Mean nearest-neighbour distance, density of states near the Fermi level, band gap and formation energy for a set of crystals that contain iodine

For 8 crystals that contain iodine, the mean nearest-neighbour distance, density of states near the Fermi level, band gap and formation energy were calculated with r2SCAN, using the unnamed plane-wave code, and the results are collected in the following table.

```
crystal	mean nearest-neighbour distance (Å)	DOS within 0.2 eV of the Fermi level (states/eV per atom)	band gap (eV)	formation energy (eV/atom)
Bi4SbIO4 (C2/m)	2.47	0.0	0.0	-0.89
AgHgI2 (P3m1)	2.90	1.0	0.0	-0.20
LaI2 (fluorite)	3.40	1.9	0.0	-1.55
CaHgI3 (R3c)	3.18	0.5	0.0	-1.21
Ag5I2N (R-3m)	2.60	0.1	0.0	0.29
In4PIO4 (C2/m)	2.26	0.3	0.0	-1.13
Ag2I3 (R-3c)	2.97	1.1	0.0	-0.33
Ta2I (C2/m)	2.73	0.8	0.0	0.50
```

The mean nearest-neighbour distance and the density of states near the Fermi level are seen to rise together in most cases, so that crystals with a larger mean nearest-neighbour distance tend to show a higher density of states near the Fermi level. Exceptions do occur. For CaHgI3, a mean nearest-neighbour distance of 3.18 Å is found together with a density of states near the Fermi level of 0.5 states/eV per atom, and for AgHgI2, a mean nearest-neighbour distance of 2.90 Å together with a density of states near the Fermi level of 1.0 states/eV per atom. Thus CaHgI3 has the larger mean nearest-neighbour distance, but its density of states near the Fermi level is lower. The largest mean nearest-neighbour distance in the table is found for LaI2, at 3.40 Å, and the smallest mean nearest-neighbour distance for In4PIO4, at 2.26 Å.